## Results for crystals of space group Cmmm that contain germanium: minimum optical phonon frequency and shear modulus

Using SevenNet-0 in SevenNet 0.13.0, we obtain the minimum optical phonon frequency and shear modulus of 11 crystals of space group Cmmm that contain germanium. The table below lists the results.

```
crystal	min. optical phonon at Γ (cm⁻¹)	shear modulus (GPa)
SiGeO4	200.9	153.78
SiGeSn2O8	117.7	108.67
TiGeO4	113.2	106.51
HfGeO4	133.3	106.18
TiGe2SnO8	130.1	102.45
ZrGeO4	134.9	96.63
GeTeO4	-206.2	62.93
GePbO4	107.8	61.02
Ge3SnSe4	-117.3	34.72
Zr4Cu4HgGe	30.9	28.71
Ge3SnS4	-178.9	27.05
```

The shear modulus and the minimum optical phonon frequency largely go together: a higher shear modulus usually comes with a higher minimum optical phonon frequency. SiGeSn2O8 and ZrGeO4 go against this tendency: SiGeSn2O8 has the higher shear modulus (108.67 GPa against 96.63 GPa), yet its minimum optical phonon frequency is lower (117.7 cm⁻¹ against 134.9 cm⁻¹). The shear modulus ranges from 27.05 GPa for Ge3SnS4 to 153.78 GPa for SiGeO4. Whenever the table shows a negative phonon frequency, the value corresponds to an imaginary frequency and signals that this form of the structure is not stable. Calculations of this kind do not show whether all of these crystals can be made, and some of them exist only on paper.